## Crystals that contain tellurium: Debye temperature, minimum direct gap and Young's modulus

The table below holds calculated values of Debye temperature, minimum direct gap and Young's modulus for 10 crystals that contain tellurium. All of them come from PBE runs in the unnamed plane-wave code.

```
crystal,elastic Debye temperature (K),minimum direct gap (eV),Young's modulus (GPa)
Zn3Cd2Te3Se2 (R3m),199.47,0.2,48.5
Cd3Te2Se (P3m1),163.50,0.2,36.7
SrSn3Te4 (Pm-3m),200.70,0.3,56.3
Zn2TeSe (R3m),238.48,0.5,62.4
Cd3TeS2 (I-4m2),190.48,0.5,41.6
Cd6TeSe2S3 (P31m),189.63,0.5,41.3
FeTeS (Pmn2_1),449.10,0.5,206.1
Pb4TeSeS2 (R3m),200.83,0.6,68.3
Ge3SnTe2SeS (Pm),190.43,0.8,40.1
Cs2LaYZn2Te6 (C2/m),121.69,1.5,19.8
```

Averaged over the 4 crystals that contain cadmium, the minimum direct gap is 0.3 eV. The remaining crystals average 0.7 eV. The Young's modulus and the minimum direct gap show no clear relation in this table.